**Films with (11-20) faces: work function and density of states near the Fermi level**

Calculations with r2SCAN in VASP supply the work function and density of states near the Fermi level of the 8 films with (11-20) faces shown below. All structures used here were first relaxed with PBEsol.

| crystal | crystal structure | film | work function (eV) | DOS within 0.2 eV of the Fermi level (states/eV per atom) |
|---|---|---|---|---|
| SrPdAs(11-20) | P6_3/mmc | 6.4 Å | 3.50 | 1.08 |
| Zr(11-20) | – | 8 Å, Zr at the surface | 3.07 | 0.97 |
| Co2AsI(11-20) | P-6m2 | 9.0 Å | 4.65 | 0.84 |
| CoNiO2(11-20) | R-3m | 4.2 Å | 4.66 | 0.71 |
| TiS(11-20) | WC type | 8.1 Å | 3.55 | 0.69 |
| TiMoN(11-20) | P3m1 | 7.5 Å | 3.43 | 0.58 |
| BaSi2(11-20) | P6/mmm | 4.1 Å | 3.30 | 0.35 |
| TaP(11-20) | WC type | 11.5 Å | 4.08 | 0.34 |

No clear relation between the work function and the density of states near the Fermi level can be discerned in this table. Of the crystals in the table, SrPdAs(11-20) has the highest density of states near the Fermi level, at 1.08 states/eV per atom, and TaP(11-20) the lowest, at 0.34 states/eV per atom.